Computed values of longitudinal speed of sound, transverse speed of sound, Young's modulus and mean nearest-neighbour distance for crystals of four elements

Every value in the table below is a calculated one: MACE was used with MACE-MPA-0 to obtain the longitudinal speed of sound, transverse speed of sound, Young's modulus and mean nearest-neighbour distance of 11 crystals of four elements.

| crystal | longitudinal speed of sound (km/s) | transverse speed of sound (km/s) | Young's modulus (GPa) | mean nearest-neighbour distance (Å) |
|---|---|---|---|---|
| Ti2Co3Pt2Ir (C2/m) | 5.598 | 3.100 | 320.22 | 2.651 |
| LuGa2InO6 (P-3m1) | 6.047 | 3.186 | 192.24 | 2.008 |
| LuCoCuP2 (I-4m2) | 5.246 | 2.785 | 174.26 | 2.406 |
| SrCaPt6O8 (Pm-3) | 4.733 | 2.256 | 160.57 | 2.138 |
| HfTiWC (R3m) | 4.458 | 2.110 | 139.89 | 2.344 |
| Y2GaTlO6 (R3) | 5.484 | 2.680 | 129.35 | 2.106 |
| ScGaCu2O4 (P312) | 6.145 | 3.027 | 126.45 | 1.912 |
| CaZnCu4O6 (Pmm2) | 4.604 | 2.344 | 78.84 | 1.960 |
| GaIn4AsP4 (Imm2) | 4.721 | 2.470 | 74.25 | 2.548 |
| GePb2Se2S (Immm) | 3.442 | 1.854 | 62.01 | 2.900 |
| CaZn2CdO4 (P3m1) | 5.076 | 2.044 | 56.58 | 2.086 |

Of all the crystals in the table, ScGaCu2O4 has the highest longitudinal speed of sound, at 6.145 km/s, and GePb2Se2S the lowest longitudinal speed of sound, at 3.442 km/s. Crystals with a higher transverse speed of sound tend to have a higher longitudinal speed of sound as well, although the trend is not strict. One exception is worth pointing out: CaZnCu4O6 has a higher transverse speed of sound than CaZn2CdO4 (2.344 km/s against 2.044 km/s), but its longitudinal speed of sound is lower, 4.604 km/s compared with 5.076 km/s. It helps to split the table in two. Of the crystals, 4 contain gallium, and their mean longitudinal speed of sound is 5.599 km/s, whereas the other crystals have a mean of 4.737 km/s.